### Calculated band gap, electron affinity, mean nearest-neighbour distance and surface energy of films with (100) faces that contain chlorine

This table contains band gap, electron affinity, mean nearest-neighbour distance and surface energy of 9 films with (100) faces that contain chlorine. The values come from PBEsol calculations run in Quantum ESPRESSO.

| crystal | crystal structure | film | band gap (eV) | electron affinity (eV) | mean nearest-neighbour distance (Å) | surface energy (J/m²) |
|---|---|---|---|---|---|---|
| Na5Br2Cl3(100) | C2/m | 9.1 Å | 4.4 | 2.042 | 2.758 | 0.22 |
| LaClO(100) | P4/nmm | 10.2 Å | 4.0 | 1.522 | 2.552 | 0.75 |
| Sr2CN2Cl2(100) | C2/m | 4.8 Å | 3.6 | 1.658 | 2.004 | 0.62 |
| PbCl2(100) | Pnma | 11.3 Å | 2.9 | 2.922 | 2.781 | 0.40 |
| ZrBN2Cl(100) | I-4m2 | 7.8 Å | 2.4 | 4.059 | 1.731 | 0.69 |
| Zn2NCl(100) | Pna2_1 | 9.1 Å | 1.8 | 3.924 | 1.957 | 0.71 |
| MnZnCl2F2(100) | Cmmm | 6.8 Å | 1.2 | 5.050 | 2.121 | 0.19 |
| Sb2PClO(100) | P4/nmm | 3.9 Å | 0.7 | 4.219 | 2.377 | 0.22 |
| CsCrCl3(100) | C2/m | 12.4 Å | 0.2 | 2.885 | 2.596 | 0.12 |

Crystals with a larger band gap tend to have a smaller electron affinity. Compared with CsCrCl3(100), ZrBN2Cl(100) has a larger band gap (2.4 eV against 0.2 eV) but a larger electron affinity (4.059 eV against 2.885 eV), contrary to the tendency. Of all entries, Na5Br2Cl3(100) shows the largest band gap (4.4 eV) and CsCrCl3(100) the smallest (0.2 eV).